### Calculated density of states near the Fermi level and change in volume per atom, point defects in crystals that contain tungsten

For 10 point defects in crystals that contain tungsten I ran r2SCAN calculations in VASP. The table gives the resulting density of states near the Fermi level and change in volume per atom.

| crystal | crystal structure | defect | DOS within 0.4 eV of the Fermi level (states/eV per atom) | change in volume (%) |
|---|---|---|---|---|
| Ti2W5 | Fmmm | 12.5% Zr | 0.8 | 1.0 |
| VWC2 | Pmm2 | 12.5% B | 0.7 | 1.3 |
| TaWMo3P5 | P3m1 | 20% Se | 0.5 | 2.8 |
| W6MoN7 | P-6m2 | 14.3% Cl | 0.5 | 9.2 |
| TiWGe2 | Pmm2 | 25% Ga | 0.5 | −0.2 |
| WN | WC type | 25% F | 0.4 | 7.4 |
| WB2 | P6_3/mmc | 6.25% Ta | 0.3 | 0.4 |
| WGe2 | I4/mmm | Al-doped, cell of 27 atoms | 0.2 | −0.2 |
| W3MoSi8 | P2/m | 12.5% As | 0.2 | 2.1 |
| Al10WMo | P312 | Sn-doped, cell of 36 atoms | 0.2 | 1.6 |

The density of states near the Fermi level and the change in volume per atom show no clear connection here.